Volume per atom and minimum optical phonon frequency calculated for crystals of space group P-3m1

Using UPET, the volume per atom and minimum optical phonon frequency of the 11 crystals of space group P-3m1 collected in this table were computed with PET-OMat-S+D3(BJ).

```
crystal,volume per atom (Å³),min. optical phonon at Γ (cm⁻¹)
SnBi2Sb2Te7,32.48,18
MgB2Br8,30.12,-50
ZrSn3Se8,25.53,42
MgB2Cl8,24.54,-68
TiSn2S6,21.35,-48
Hf2As2S,20.84,41
PtSn2S6,20.67,29
Gd2SO2,16.89,102
Zr2SN2,14.30,158
Hf2SN2,14.00,118
YSc2N3,12.25,152
```

With 32.48 Å³, SnBi2Sb2Te7 shows the largest volume per atom in the table, while the smallest volume per atom, 12.25 Å³, belongs to YSc2N3. There is a general tendency for the volume per atom to be smaller where the minimum optical phonon frequency is higher. Compared with MgB2Cl8, SnBi2Sb2Te7 has a higher minimum optical phonon frequency (18 cm⁻¹ vs. −68 cm⁻¹) and still a larger volume per atom (32.48 Å³ vs. 24.54 Å³), contrary to the trend. A further counterexample is given by ZrSn3Se8 relative to TiSn2S6. Here the higher minimum optical phonon frequency belongs to ZrSn3Se8 (42 cm⁻¹ vs. −48 cm⁻¹), and yet ZrSn3Se8 has a larger volume per atom, 25.53 Å³ as opposed to 21.35 Å³. A mean volume per atom of 13.52 Å³ is found for the 3 entries that contain nitrogen, while the remaining entries give 24.05 Å³. A negative frequency in the phonon table stands for an imaginary mode. Where one occurs, the structure is not stable in the form considered.